This table covers 12 crystals that contain oxygen. Listed are formation energy, mean nearest-neighbour distance and band gap, calculated at the PBEsol level with VASP. The mean atomic mass is not a calculated result. It follows from the formula.

| crystal | structure | formation energy (eV/atom) | mean nearest-neighbour distance (Å) | band gap (eV) | mean atomic mass (u) |
|---|---|---|---|---|---|
| Si3SnO8 | P-4m2 | -2.435 | 1.6358 | 3.55 | 28 |
| HfSi2Ge2Sn3O16 | C2 | -2.195 | 1.7861 | 2.04 | 41 |
| TiVO4 | Pmc2_1 | -2.756 | 1.8159 | 0.00 | 27 |
| TiVO4 | Pc | -2.783 | 1.8545 | 0.00 | 27 |
| Mg3Ti2O7 | Cmc2_1 | -2.972 | 1.9342 | 2.89 | 23 |
| ZrTi2NbO8 | P-4m2 | -3.021 | 1.9705 | 0.00 | 34 |
| PbTiO3 | Amm2 | -2.413 | 1.9875 | 1.86 | 61 |
| YSc2AlO6 | R-3 | -3.403 | 1.9928 | 4.38 | 30 |
| TaFePb4O8 | Cmmm | -1.523 | 2.1296 | 0.00 | 85 |
| Ba2LaTaCu2O8 | P4/mmm | -2.506 | 2.1372 | 0.00 | 61 |
| RbAgO | P4/nmm | -0.261 | 2.2119 | 0.49 | 70 |
| Sr2LaBiO6 | P4/mmm | -2.196 | 2.3365 | 0.00 | 62 |

Mean atomic mass and formation energy tend to rise together: where mean atomic mass is higher, formation energy is usually higher. An exception: ZrTi2NbO8 has a mean atomic mass of 34 u against 27 u for TiVO4 (Pmc2_1), so the higher value, but a formation energy of -3.021 eV/atom against -2.756 eV/atom, which is lower. The same deviation appears for YSc2AlO6 and TiVO4 (Pc). With 30 u against 27 u, the mean atomic mass of YSc2AlO6 is higher. Its formation energy, -3.403 eV/atom, is nevertheless lower than that of TiVO4 (Pc), -2.783 eV/atom.